**Films with (11-20) faces: band gap, electron affinity and ionisation energy**

We calculated band gap, electron affinity and ionisation energy for 11 films with (11-20) faces with RPBE. SIESTA 5.4.2 was used for all runs. The results are listed below. The crystal structures were relaxed beforehand with PBE.

\begin{tabular}{lrrrrr}
\hline
crystal & crystal structure & film & band gap (eV) & electron affinity (eV) & ionisation energy (eV) \\
\hline
In2SbAs(11-20) & R3m & 6.8 Å & 0.476 & 4.093 & 4.569 \\
SiGe(11-20) & P3m1 & 6.0 Å, H-capped & 1.672 & 3.019 & 4.691 \\
AlIn4As5(11-20) & R3m & 6.5 Å & 0.605 & 4.222 & 4.827 \\
AlB2P3(11-20) & P3m1 & 8.5 Å & 0.514 & 4.458 & 4.972 \\
AlGaPN(11-20) & P3m1 & 7.1 Å & 1.202 & 3.977 & 5.179 \\
Ga2AsP(11-20) & R3m & 4.0 Å & 1.956 & 3.247 & 5.203 \\
Mg2ZnHgTe4(11-20) & R3m & 11.4 Å & 1.689 & 3.567 & 5.256 \\
Cd2HgSeS2(11-20) & P3m1 & 8.5 Å & 1.512 & 4.060 & 5.572 \\
Mg2Cd2TeSe3(11-20) & P3m1 & 11.0 Å & 1.970 & 3.717 & 5.687 \\
Zn5Se2S3(11-20) & R3m & 3.9 Å & 3.350 & 2.706 & 6.056 \\
ZnS(11-20) & P6\_3mc & 9.6 Å & 2.943 & 3.198 & 6.141 \\
\hline
\end{tabular}

For Zn5Se2S3(11-20) the band gap is 3.350 eV, the largest value here. For In2SbAs(11-20) it is 0.476 eV, the smallest value. In most cases, the crystal with the larger band gap has the smaller electron affinity.

An exception: Mg2Cd2TeSe3(11-20) has a larger band gap than SiGe(11-20) (1.970 eV against 1.672 eV), yet its electron affinity of 3.717 eV is larger than the 3.019 eV of SiGe(11-20). The 3 crystals that contain zinc have a mean band gap of 2.661 eV. The others have a mean of 1.238 eV.